## Computed band gap, mean nearest-neighbour distance and effective hole mass across crystals that contain phosphorus

The table below lists the band gap, mean nearest-neighbour distance and effective hole mass of 7 crystals that contain phosphorus, all calculated with PBEsol in GPAW 26.7.0.

```
crystal      structure  band gap (eV)  mean nearest-neighbour distance (Å)  hole mass (mₑ)
Al5AsP4           Imm2          1.292                               2.3784             0.4
AlGa5As2P4        P3m1          0.383                               2.3575             0.2
MgSiP2          Pna2_1          1.724                               2.3131             0.4
Ba3Pb3P4S16       C2/m          1.595                               2.2701             0.9
Au3PS4          Pmn2_1          0.839                               2.1865             0.7
B2SbP            P-4m2          0.507                               2.0630             0.2
B3AsP2            P3m1          0.958                               1.9687             0.3
```

The band gap spans from 0.383 eV for AlGa5As2P4 up to 1.724 eV for MgSiP2. On the whole, effective hole mass and band gap rise together here: a larger effective hole mass usually comes with a larger band gap. An example that goes the other way: the effective hole mass of Au3PS4 (0.7 mₑ) is larger than that of Al5AsP4 (0.4 mₑ), and still Au3PS4 has a smaller band gap, 0.839 eV compared with 1.292 eV.

Band gaps calculated with PBEsol are usually smaller than measured ones.